We calculate the formation energy and mean nearest-neighbour distance of 12 crystals that contain hafnium. We use PBE and run the calculations in GPAW. The table below shows the results. The column of mean atomic mass needs no calculation. The formula determines it.

```
crystal         structure  mean atomic mass (u)  formation energy (eV/atom)  mean nearest-neighbour distance (Å)
ZrHfTiGeO8             P2                  43.2                       -2.83                                1.950
ZrHfTi2N4            Cmme                  52.7                       -1.67                                2.185
ZrHf2NbO8            Pmm2                  55.8                       -3.13                                2.067
Sr2HfSnO6            P4/m                  56.8                       -2.76                                2.192
HfSnO4             P2_1/m                  60.2                       -2.46                                2.057
ZrHf3C4             Pm-3m                  84.3                       -0.98                                2.335
NaLiHf4Cu2Se10       Amm2                  92.3                       -1.15                                2.605
Hf3MoSi4               Pm                  93.0                       -0.63                                2.567
NaHf2CuSe5           Cmcm                  93.2                       -1.16                                2.628
HfCo            CsCl type                 118.7                       -0.39                                2.747
Hf2NiPtSn2            R3m                 141.4                       -0.78                                2.667
HfNiPb5            P4/mmm                 181.9                        0.23                                3.006
```

ZrHfTiGeO8 shows the smallest mean nearest-neighbour distance, 1.950 Å. HfNiPb5 shows the largest, 3.006 Å. The table shows a trend. The mean nearest-neighbour distance is usually larger in crystals whose mean atomic mass is higher. An exception is HfSnO4 against ZrHfTi2N4: HfSnO4 has the higher mean atomic mass of the two (60.2 u against 52.7 u), yet its mean nearest-neighbour distance of 2.057 Å is smaller than that of ZrHfTi2N4 (2.185 Å).